The table lists the density, lattice parameter c and lattice parameter b of 8 crystals of space group Pnnm that contain carbon, calculated with PBEsol in GPAW.

| crystal | density (g/cm³) | c (Å) | b (Å) |
|---|---|---|---|
| Fe2C | 7.42 | 2.804 | 4.642 |
| Co2C | 8.10 | 2.852 | 4.328 |
| SiC | 3.07 | 3.072 | 5.552 |
| GeC | 5.75 | 3.222 | 5.688 |
| Cu2C | 7.32 | 3.268 | 4.684 |
| Zn2C | 6.48 | 3.272 | 4.747 |
| SnC | 6.73 | 3.528 | 6.244 |
| Mg2C3 | 2.25 | 3.708 | 6.392 |

Crystals with a larger lattice parameter b tend to have a lower density, although not without exception. One deviation concerns SnC and SiC: with 6.244 Å against 5.552 Å, SnC has the larger lattice parameter b, yet its density, 6.73 g/cm³, is higher than the 3.07 g/cm³ of SiC. Among the listed crystals, the lattice parameter b is largest for Mg2C3 (6.392 Å) and smallest for Co2C (4.328 Å). For SiC 5.552 Å, GeC 5.688 Å, SnC 6.244 Å, the lattice parameter b grows with each step down the group of the exchanged element.